**Crystals of three elements compared by mean nearest-neighbour distance, formation energy and density**

We calculated the mean nearest-neighbour distance, formation energy and density of 13 crystals of three elements with PBE. The calculations used GPAW. The table gives the results. The mean atomic mass is not a calculated result. It follows from the formula.

\begin{tabular}{lrrrrr}
\hline
crystal & structure & mean nearest-neighbour distance (Å) & formation energy (eV/atom) & mean atomic mass (u) & density (g/cm³) \\
\hline
Hf2AlGa & Cmmm & 2.965 & -0.36 & 113 & 10.0 \\
Cd2As2O7 & C2/m & 1.815 & -1.18 & 44 & 5.1 \\
MgCdS2 & P3m1 & 2.493 & -1.05 & 50 & 3.4 \\
CsSb2S4 & P-1 & 2.554 & -0.55 & 72 & 3.8 \\
TaW3Si8 & C2/m & 2.636 & -0.35 & 80 & 9.5 \\
MgMnTe2 & P-4m2 & 2.741 & -0.49 & 84 & 4.3 \\
GaAlP2 & I-42d & 2.389 & -0.52 & 40 & 3.1 \\
ZnInAg6 & P4/mmm & 2.893 & -0.03 & 103 & 9.6 \\
TiRuSi & Pnma & 2.502 & -0.79 & 59 & 6.7 \\
Sn2SeS & Pmm2 & 2.848 & -0.41 & 87 & 5.4 \\
Pd2Pt4Si3 & Amm2 & 2.464 & -0.62 & 120 & 13.5 \\
Ba3Cr2O8 & R-3m & 1.935 & -2.49 & 50 & 5.1 \\
V2CN & P4/mmm & 2.070 & -0.70 & 32 & 6.0 \\
\hline
\end{tabular}

The mean nearest-neighbour distance largely follows the formation energy. Crystals with a higher formation energy mostly show a larger mean nearest-neighbour distance. GaAlP2 and TiRuSi go against this trend. The formation energy of GaAlP2 is higher (-0.52 eV/atom against -0.79 eV/atom). Yet its mean nearest-neighbour distance is smaller: 2.389 Å against 2.502 Å.